# Results for crystals with the wurtzite structure: lattice parameter a and density

This table gives the lattice parameter a and density of 6 crystals with the wurtzite structure. The values are results of calculations with CHGNet 0.3.0+D3(BJ) in the chgnet package. The column for mean atomic mass is taken from the formula alone, not from the calculations.

```
crystal   a (Å)  mean atomic mass (u)  density (g/cm³)
AlP      3.8447                 28.98              2.4
AlN      3.1088                 20.49              3.3
BN       2.5429                 12.41              3.5
CdS      4.1464                 72.23              4.7
GaN      3.1993                 41.87              6.1
InN      3.5459                 64.41              6.8
```

The lattice parameter a reaches its maximum for CdS and its minimum for BN. The two values are 4.1464 Å and 2.5429 Å. The lattice parameter a and the mean atomic mass tend to rise together. Where the lattice parameter a is larger, the mean atomic mass is mostly higher too.

Not every pair follows this. AlP has a lattice parameter a of 3.8447 Å, and GaN one of 3.1993 Å. The mean atomic mass of AlP is lower, however, at 28.98 u compared with 41.87 u. A single element changes in the series BN 2.5429 Å, AlN 3.1088 Å, GaN 3.1993 Å, InN 3.5459 Å, each time to the one below it. The lattice parameter a goes up each time.